## Calculated minimum direct gaps for crystals of three elements

Take 12 crystals of three elements. Their minimum direct gaps were worked out with LAK in VASP 6.6.1, and that is what the table shows. All crystal structures had been relaxed with PBE before these calculations were run. Unlike the other columns, the mean atomic mass follows from the formula alone.

```
crystal,minimum direct gap (eV),mean atomic mass (u)
MgSiO3 (C2/m),5.739,20.1
Cd6Se5S (P3m1),1.366,91.8
ZrHfO4 (P2_1),4.389,55.6
Ba3TiO5 (I4/mcm),3.139,60.0
Zn2TeSe (P-4m2),1.676,84.3
ZrSnO4 (I4_1/amd),3.260,45.7
BaTiO3 (Amm2),3.483,46.6
HfSnTe4 (I-4),0.915,134.6
Zn4BeS5 (I-4m2),3.481,43.1
Zr3HfS8 (P-4m2),1.409,59.1
BaZrO2 (R3m),0.431,65.1
ZrHfO4 (P-4m2),4.988,55.6
```

Looking across the table, a larger minimum direct gap tends to come with a lower mean atomic mass. Compare ZrHfO4 (P-4m2) with Zn4BeS5. The minimum direct gap is larger for ZrHfO4 (P-4m2) (4.988 eV against 3.481 eV), but the mean atomic mass of ZrHfO4 (P-4m2) is higher (55.6 u against 43.1 u). Comparing ZrHfO4 (P2_1) with ZrSnO4 gives another case that breaks the pattern, since ZrHfO4 (P2_1) has the larger minimum direct gap, 4.389 eV compared with 3.260 eV, and yet its mean atomic mass of 55.6 u is higher than the 45.7 u of ZrSnO4. Of all the crystals here, the minimum direct gap is largest for MgSiO3 (5.739 eV) and smallest for BaZrO2 (0.431 eV).